We calculate the maximum atomic spin moment and gap between filled and empty levels of 11 point defects in crystals that contain oxygen with r2SCAN in VASP and collect the values in the table below.

<table>
<tr><th>crystal</th><th>crystal structure</th><th>defect</th><th>max. spin moment of an atom (μB)</th><th>gap between filled and empty levels (eV)</th></tr>
<tr><td>GeO2</td><td>P4_12_12</td><td>Co-doped, cell of 24 atoms</td><td>3.206</td><td>1.45</td></tr>
<tr><td>K3TaO8</td><td>I-42m</td><td>Sr-doped, cell of 24 atoms</td><td>0.122</td><td>0.00</td></tr>
<tr><td>Sc3GaO6</td><td>R-3</td><td>Cd-doped, cell of 40 atoms</td><td>0.099</td><td>0.00</td></tr>
<tr><td>MgO</td><td>rock salt</td><td>Mg vacancy, cell of 31 atoms</td><td>0.177</td><td>0.00</td></tr>
<tr><td>LiTaO3</td><td>R3c</td><td>16.7% N</td><td>0.563</td><td>0.56</td></tr>
<tr><td>Bi2SeO2</td><td>I4/mmm</td><td>Co-doped, cell of 25 atoms</td><td>1.769</td><td>0.66</td></tr>
<tr><td>Ca2Nb2O7</td><td>Fd-3m</td><td>Na-doped, cell of 44 atoms</td><td>0.354</td><td>0.25</td></tr>
<tr><td>LiNbO3</td><td>R3c</td><td>Si-doped, cell of 40 atoms</td><td>0.401</td><td>0.07</td></tr>
<tr><td>MgMoO4</td><td>P2/c</td><td>Ta-doped, cell of 24 atoms</td><td>0.196</td><td>0.00</td></tr>
<tr><td>Ta2O5</td><td>C2/c</td><td>H interstitial, cell of 29 atoms</td><td>0.365</td><td>0.09</td></tr>
<tr><td>Sc2TaNbO8</td><td>P2</td><td>Nb interstitial, cell of 25 atoms</td><td>0.975</td><td>0.13</td></tr>
</table>

Crystals with a larger maximum atomic spin moment mostly have a larger gap between filled and empty levels as well. Si-doped LiNbO3 breaks the pattern relative to Na-doped Ca2Nb2O7. Its maximum atomic spin moment is larger (0.401 μB against 0.354 μB), and still its gap between filled and empty levels is smaller (0.07 eV against 0.25 eV). Co-doped GeO2 has the largest maximum atomic spin moment in the table, 3.206 μB, and Cd-doped Sc3GaO6 the smallest, 0.099 μB.